**Density, minimum optical phonon frequency and lattice parameter a for a set of crystals of the Cu3Au type**

All entries are calculated values: the density, minimum optical phonon frequency and lattice parameter a of 11 crystals of the Cu3Au type, computed with MACE-MPA-0 using MACE 0.3.16.

```
crystal  density (g/cm³)  min. optical phonon at Γ (cm⁻¹)  a (Å)
MgSn3              6.067                               31  4.705
InAu3             15.463                               47  4.232
VMn3               7.798                               48  3.582
Au3Pd             16.691                               86  4.109
NiAg3              9.749                              101  4.023
Pd3Sn             10.887                              103  4.057
Ag3Ru             10.322                              105  4.088
MgPd3              8.984                              114  3.990
Fe3Pt             11.504                              127  3.741
Ti3Sn              6.050                              128  4.160
TiCo3              7.992                              156  3.601
```

Neither a rising nor a falling trend of the minimum optical phonon frequency with the density can be identified in these data. Although the density of MgSn3, 6.067 g/cm³, is almost equal to that of Ti3Sn, 6.050 g/cm³, their minimum optical phonon frequencies differ clearly, at 31 cm⁻¹ and 128 cm⁻¹. With 16.691 g/cm³, Au3Pd has the highest density of all entries, whereas the density of Ti3Sn, 6.050 g/cm³, is the lowest. Averaged over the 3 crystals that contain tin, the density is 7.668 g/cm³. For the remaining crystals the mean is 11.063 g/cm³.